## Defect formation energy, outward shift of the neighbours and maximum shift of a host atom across a set of silicon vacancies

Listed below are defect formation energy, outward shift of the neighbours and maximum shift of a host atom of 13 silicon vacancies. Every value was calculated with PET-OMat-S using UPET.

```
crystal   crystal structure                                                                                defect  defect formation energy (eV)  mean outward shift of neighbours (Å)  max. shift of a host atom (Å)
CoNi3Si8               Pmmm                                           Si vacancy (next to 4 Ni), cell of 23 atoms                          1.35                                −0.015                           0.03
Si4Ge3Sn                 Pm  Si vacancy (site 3 of 4), +0.75% biaxial strain in the (100) plane, cell of 31 atoms                          1.36                                −0.522                           1.97
Si9Ge2C                P3m1                                            Si vacancy (site 8 of 9), cell of 47 atoms                          1.69                                 0.247                           0.50
TiSi                   Cmmm                 Si vacancy, +0.8% biaxial strain in the (010) plane, cell of 31 atoms                          1.82                                −0.010                           0.05
Ti3TaSi4               Pmmm                                            Si vacancy (site 2 of 2), cell of 31 atoms                          1.95                                −0.028                           0.09
WMo3Si8                C2/m                                            Si vacancy (site 2 of 4), cell of 35 atoms                          2.21                                −0.012                           0.12
Si6Ge3C                  Cm                                            Si vacancy (site 5 of 6), cell of 29 atoms                          2.37                                −0.309                           0.54
SiGe2                  P3m1                                            Si vacancy (site 4 of 4), cell of 35 atoms                          2.71                                −0.245                           0.48
Si5Sn                  P3m1                                            Si vacancy (site 5 of 5), cell of 23 atoms                          3.29                                −0.551                           1.73
Si13Ge                  R3m                                           Si vacancy (site 9 of 13), cell of 41 atoms                          3.53                                −0.274                           0.59
Si5Ge                 I-4m2                                            Si vacancy (site 2 of 3), cell of 29 atoms                          3.65                                −0.274                           0.33
Si2GeN4                  P1                                            Si vacancy (site 8 of 8), cell of 27 atoms                         11.45                                 0.100                           0.25
SiGeO4                  I-4                                                          Si vacancy, cell of 29 atoms                         12.11                                −0.197                           0.93
```

On the whole, the crystals with a larger maximum shift of a host atom are those with a smaller outward shift of the neighbours, with some exceptions. Against the trend, the outward shift of the neighbours of the Si vacancy in Si9Ge2C (0.247 Å) is larger than that of the Si vacancy in Ti3TaSi4 (−0.028 Å), even though the maximum shift of a host atom of the Si vacancy in Si9Ge2C is larger, 0.50 Å against 0.09 Å. Looking at the outward shift of the neighbours alone, the range runs from −0.551 Å for the Si vacancy in Si5Sn to 0.247 Å for the Si vacancy in Si9Ge2C. All defects here are neutral. Their energies refer to atoms exchanged with the pure elements.